# Calculated values of band gap, lattice parameter a and density for crystals of space group P-4m2 that contain selenium

The band gap, lattice parameter a and density of 7 crystals of space group P-4m2 that contain selenium were computed at the PBE level with GPAW. The table below gives the results. No calculation was needed for the mean atomic mass, which followed from the formula.

| crystal | mean atomic mass (u) | band gap (eV) | a (Å) | density (g/cm³) |
|---|---|---|---|---|
| Hg2SeS | 128.05 | 0.00 | 4.338 | 7.357 |
| Hg2TeSe | 151.94 | 0.00 | 4.574 | 7.491 |
| ZrSnSe4 | 87.64 | 0.00 | 4.632 | 5.654 |
| Cd4Te3Se | 113.93 | 0.51 | 4.605 | 5.522 |
| Cd2SeS | 83.96 | 0.71 | 4.277 | 5.039 |
| Zn2SeS | 60.45 | 1.50 | 3.951 | 4.603 |
| MgZnSe2 | 61.91 | 1.74 | 4.138 | 4.081 |

The series Zn2SeS 1.50 eV, Cd2SeS 0.71 eV, Hg2SeS 0.00 eV differed in one element only, taken down a group, and the band gap dropped at each step. The band gap mostly fell as the density rose across the table. Measured band gaps are usually larger than those calculated with PBE.